Computed outward shift of the neighbours and maximum shift of a host atom across point defects in crystals that contain lithium

All values below come from PBE calculations in VASP 6.6.1 and give the outward shift of the neighbours and maximum shift of a host atom of 9 point defects in crystals that contain lithium.

\begin{tabular}{lrrrr}
\hline
crystal & crystal structure & defect & mean outward shift of neighbours (Å) & max. shift of a host atom (Å) \\
\hline
LiPSe2 & Cc & P vacancy, +2.4\% biaxial strain in the (100) plane, cell of 31 atoms & -0.421 & 1.765 \\
Li2Mg4NiPt & R-3m & Li vacancy, cell of 31 atoms & -0.113 & 0.142 \\
Li3YBi2 & P-3m1 & Y vacancy, cell of 35 atoms & -0.090 & 0.266 \\
Li4Mg2SnPb & R-3m & Sn vacancy, cell of 31 atoms & -0.044 & 0.117 \\
LiMgH3 & R3c & Mg-on-Li antisite, cell of 70 atoms & -0.024 & 0.112 \\
LiTi2SbS6 & R3 & Ti vacancy (site 1 of 2), cell of 29 atoms & 0.038 & 0.358 \\
LiTi2BiO6 & Pmm2 & O vacancy (next to 2 Ti), cell of 29 atoms & 0.045 & 0.400 \\
Li2HfWO6 & R3 & Li vacancy (3-fold site), cell of 39 atoms & 0.177 & 1.167 \\
Li2CdGeO4 & C222\_1 & Cd vacancy, cell of 31 atoms & 0.212 & 0.360 \\
\hline
\end{tabular}

- At the top in maximum shift of a host atom stands the P vacancy in LiPSe2 with 1.765 Å, at the bottom the Mg-on-Li antisite in LiMgH3 with 0.112 Å.
- In this set, outward shifts of the neighbours do not follow maximum shifts of a host atom in any clear way.
- Of the crystals listed, 3 contain magnesium. Their mean maximum shift of a host atom is 0.124 Å, that of the others 0.719 Å.